The Young's modulus, transverse speed of sound and elastic constant C13 of 18 crystals that contain germanium were calculated with PET-OMAD-S, using UPET, and are given in the table.

| crystal | structure | Young's modulus (GPa) | transverse speed of sound (km/s) | C13 (GPa) |
|---|---|---|---|---|
| Si7GeC8 | R3m | 399.8 | 6.9 | 61 |
| Si3Ge3N8 | R3 | 296.1 | 5.0 | 114 |
| MgGeO3 | R-3 | 241.0 | 4.4 | 87 |
| CaGeBH | P3m1 | 174.6 | 4.4 | 24 |
| MoGe2 | I4/mmm | 303.1 | 3.7 | 84 |
| Mg2ZnGeS4 | P4mm | 116.5 | 3.5 | 38 |
| W3Ge4 | I4/mmm | 321.1 | 3.1 | 125 |
| SrAlGeH | P3m1 | 90.3 | 3.0 | 23 |
| ZnGeO3 | R-3 | 145.8 | 2.9 | 100 |
| SiGe9 | I-4m2 | 102.6 | 2.9 | 47 |
| CaRu2Ge2 | I4/mmm | 132.9 | 2.7 | 84 |
| SrCuAgGe2 | I-4m2 | 97.0 | 2.4 | 52 |
| Cd2SiGeAs4 | I-4 | 74.4 | 2.3 | 48 |
| Ge3Sn | P-4m2 | 73.0 | 2.3 | 42 |
| Ge2SnSe2S | P3m1 | 64.4 | 2.1 | 35 |
| Ge4SnPb | P3m1 | 57.7 | 1.9 | 29 |
| Pt6Si2Ge | P-6 | 128.0 | 1.7 | 181 |
| CsGeBr3 | R3m | 22.7 | 1.5 | 8 |

The highest transverse speed of sound belongs to Si7GeC8 (6.9 km/s), the lowest transverse speed of sound to CsGeBr3 (1.5 km/s). Young's modulus tends to be higher where transverse speed of sound is higher. Compare SrAlGeH and Pt6Si2Ge. SrAlGeH has a higher transverse speed of sound (3.0 km/s vs 1.7 km/s), but its Young's modulus is lower: 90.3 GPa vs 128.0 GPa. Likewise, CaGeBH has a higher transverse speed of sound than W3Ge4 (4.4 km/s vs. 3.1 km/s) but a lower Young's modulus (174.6 GPa vs. 321.1 GPa). Mean transverse speed of sound: 2.1 km/s for the 3 crystals that contain tin, 3.4 km/s for the others. These calculations do not show whether all of these crystals can be made. Some exist only on paper.